# Computed formation energy, elastic constant C33 and Poisson's ratio of selected crystals of four elements

The table lists the formation energy, elastic constant C33 and Poisson's ratio of 9 crystals of four elements, calculated with PBEsol in VASP.

| crystal | structure | formation energy (eV/atom) | C33 (GPa) | Poisson's ratio |
|---|---|---|---|---|
| Sc2AlGaN4 | I-4 | −1.32 | 187 | 0.349 |
| Mg2GaIn3O8 | R-3m | −2.02 | 254 | 0.313 |
| Mg4ZnSnO6 | P-3m1 | −2.20 | 322 | 0.297 |
| MgZn2BeTe4 | P3m1 | −0.44 | 100 | 0.309 |
| Al2InSb2As | I-4m2 | −0.16 | 76 | 0.285 |
| GeSnTeSe | R3m | −0.26 | 56 | 0.227 |
| Mg2ZnCdO4 | R-3m | −1.99 | 298 | 0.295 |
| BaNa4S2Cl2 | P4/mmm | −1.44 | 36 | 0.352 |
| ZnCd2HgTe4 | P-4m2 | −0.31 | 57 | 0.337 |

The elastic constant C33 is highest for Mg4ZnSnO6 (322 GPa) and lowest for BaNa4S2Cl2 (36 GPa). A higher formation energy usually goes together with a lower elastic constant C33 in this table. One exception is Al2InSb2As. Its formation energy is higher than that of BaNa4S2Cl2 (−0.16 eV/atom against −1.44 eV/atom), but its elastic constant C33, 76 GPa, is higher than that of BaNa4S2Cl2, 36 GPa. Averaged over the 3 crystals that contain oxygen, the elastic constant C33 is 291 GPa, compared with 85 GPa for the remaining crystals.